# Table of minimum direct gap, ionisation energy, mean nearest-neighbour distance and surface energy for films that contain oxygen

Calculations with r2SCAN+D3(BJ), run in the unnamed plane-wave code, provide the minimum direct gap, ionisation energy, mean nearest-neighbour distance and surface energy of the 13 films that contain oxygen below.

| crystal | crystal structure | film | minimum direct gap (eV) | ionisation energy (eV) | mean nearest-neighbour distance (Å) | surface energy (J/m²) |
|---|---|---|---|---|---|---|
| Al2O3(10-11) | R-3c | 6.0 Å | 6.07 | 8.6 | 1.803 | 1.7 |
| ScZrTaO6(100) | P4_2nm | 7.2 Å | 3.97 | 7.9 | 1.956 | 1.5 |
| YTaO4(010) | P2/c | 16.6 Å | 4.81 | 7.9 | 1.959 | 1.0 |
| ScTaO4(010) | P2/c | 5.7 Å | 4.60 | 7.6 | 1.912 | 1.2 |
| ZrTiO4(100) | I-4m2 | 3.9 Å | 4.36 | 7.5 | 1.899 | 0.9 |
| Ga2O3(100) | Pbcn | 3.7 Å | 2.53 | 6.8 | 1.892 | 1.6 |
| Ga2SiGeO7(010) | Cm | 4.1 Å | 1.40 | 6.4 | 1.760 | 2.1 |
| KLaHf2O6(100) | I-42m | 11.4 Å | 4.30 | 6.2 | 2.123 | 1.5 |
| InBiO3(11-20) | R3c | 11.7 Å | 2.72 | 6.2 | 2.121 | 1.3 |
| Y2ScAlO6(11-20) | P-6m2 | 3.5 Å | 4.15 | 6.1 | 1.946 | 1.3 |
| Nb2O5(010) | Pmmn | 6.4 Å | 3.25 | 6.1 | 1.864 | 0.9 |
| Sr2HfSnO6(100) | I4/m | 5.6 Å | 3.69 | 5.6 | 2.079 | 1.4 |
| ScInCu2O4(11-20) | P-3m1 | 4.9 Å | 0.75 | 4.3 | 1.872 | 1.4 |

As a rule, the ionisation energy is higher where the minimum direct gap is larger, with some exceptions. Against the trend, the ionisation energy of Y2ScAlO6(11-20) is lower than that of Ga2O3(100), 6.1 eV against 6.8 eV, although its minimum direct gap is larger, 4.15 eV against 2.53 eV.